The following table holds band gap and effective electron mass of 7 crystals that contain lutetium, as computed with PW91 in SIESTA 5.4.2. The structures come from an earlier relaxation with PBEsol, a different method from the one used here. Mean atomic mass needs no calculation. The formula fixes it.

| crystal | structure | mean atomic mass (u) | band gap (eV) | electron mass (mₑ) |
|---|---|---|---|---|
| Lu3InN4 | C2/m | 87.0 | 0.8 | 0.31 |
| Lu2TaNbSi4O16 | P-4m2 | 41.3 | 2.8 | 1.94 |
| LaLuZr2O7 | Imma | 55.3 | 3.0 | 0.66 |
| LaLuO3 | P2_1/m | 72.4 | 3.9 | 1.40 |
| Lu2ZnS4 | spinel | 77.7 | 0.5 | 0.21 |
| Li2LuBiS4 | C2/m | 65.8 | 2.0 | 0.38 |
| Lu2Zr2O7 | Fd-3m | 58.6 | 2.2 | 0.56 |

The band gap spans from 0.5 eV for Lu2ZnS4 to 3.9 eV for LaLuO3. We see a general tendency for a larger band gap to go with a larger effective electron mass. LaLuZr2O7 and Lu2TaNbSi4O16 do not fit the tendency. With the larger band gap (3.0 eV against 2.8 eV), LaLuZr2O7 still has the smaller effective electron mass (0.66 mₑ against 1.94 mₑ).